Computed elastic constant C12, elastic constant C33 and shear modulus for crystals of space group R3m that contain oxygen

Calculated values of the elastic constant C12, elastic constant C33 and shear modulus are reported for 14 crystals of space group R3m that contain oxygen. MACE was used throughout, with MACE-MPA-0 as the method.

| crystal | C12 (GPa) | C33 (GPa) | shear modulus (GPa) |
|---|---|---|---|
| KNbO3 | 67.2 | 188 | 29.2 |
| ZrHf2SnO8 | 149.9 | 291 | 96.8 |
| ZnGaIn3CdO8 | 102.7 | 213 | 49.2 |
| MgCdO2 | 64.3 | 198 | 31.4 |
| BaZrHfSnO6 | 95.2 | 201 | 59.3 |
| Ga2Cd3O6 | 113.7 | 240 | 20.0 |
| MgCo4O5 | 117.8 | 224 | 43.4 |
| AlGaHgO4 | 142.2 | 262 | 32.8 |
| ScAlSb2O6 | 96.3 | 152 | 37.1 |
| AlGaO3 | 193.6 | 341 | 97.4 |
| CaZnO2 | 73.4 | 153 | 21.0 |
| Al2Cd3O6 | 111.3 | 288 | 19.6 |
| LuScO3 | 136.1 | 229 | 61.5 |
| MgScGa3CdO8 | 109.6 | 275 | 58.9 |

A tendency for the elastic constant C33 to be higher in crystals whose elastic constant C12 is higher can be seen in the table. An exception is found for MgCo4O5 and MgScGa3CdO8. The elastic constant C12 of MgCo4O5 is higher (117.8 GPa against 109.6 GPa), yet its elastic constant C33 is lower (224 GPa against 275 GPa). When the crystals are grouped, the 4 that contain aluminium show a mean elastic constant C12 of 135.8 GPa, while the remainder show 103.0 GPa. The lowest elastic constant C12 is obtained for MgCdO2, with 64.3 GPa, and the highest for AlGaO3, with 193.6 GPa.